## Point defects in crystals that contain phosphorus: calculated maximum gap near the Fermi level and distance to the site's neighbours

In the table that follows, each of 14 point defects in crystals that contain phosphorus is listed with its maximum gap near the Fermi level and distance to the site's neighbours, as calculated in the unnamed code with r2SCAN.

| crystal | crystal structure | defect | max. gap near the Fermi level (eV) | mean distance to neighbours (Å) |
|---|---|---|---|---|
| GaIn3SbP3 | R3m | Sn-doped, cell of 32 atoms | 0.237 | 2.6642 |
| CaP | P-62m | Sb-doped, cell of 72 atoms | 0.575 | 2.5776 |
| Al4GaP5 | Imm2 | Ge-doped, cell of 30 atoms | 1.838 | 2.4013 |
| Ga3CuP2Se2 | P-4m2 | 25% Si | 1.019 | 2.3640 |
| Na3InP2O8 | C2/m | Ge-doped, cell of 56 atoms | 3.386 | 1.7455 |
| NaSrIn3P4 | P-43m | Pb-doped, cell of 36 atoms | 0.541 | 2.6546 |
| AlGaInP3 | P3m1 | Hg-doped, cell of 24 atoms | 1.348 | 2.5338 |
| AuPO4 | C2/c | 12.5% Se | 2.250 | 2.1888 |
| BP | wurtzite | Hg-doped, cell of 72 atoms | 0.759 | 2.3157 |
| In2AsP | R3m | S-doped, cell of 28 atoms | 0.485 | 2.6492 |
| In7As4P3 | R3 | Te-doped, cell of 28 atoms | 0.384 | 2.8946 |
| CdSiP2 | I-42d | 6.25% B | 1.541 | 2.0265 |
| GaP | zinc blende | Be-doped, cell of 32 atoms | 1.826 | 2.2015 |
| Al2Ga4AsP5 | Pmm2 | 25% Cd | 1.401 | 2.5683 |

Of all the crystals in the table, Ge-doped Na3InP2O8 has the largest maximum gap near the Fermi level, 3.386 eV, and Sn-doped GaIn3SbP3 the smallest, 0.237 eV. There is a general tendency for the maximum gap near the Fermi level to be smaller in crystals whose distance to the site's neighbours is larger, even if not every pair follows it. A case that runs against it is Al2Ga4AsP5 with 25% Cd, whose distance to the site's neighbours of 2.5683 Å exceeds the 2.3157 Å of Hg-doped BP, while its maximum gap near the Fermi level of 1.401 eV is larger than the value for Hg-doped BP, 0.759 eV.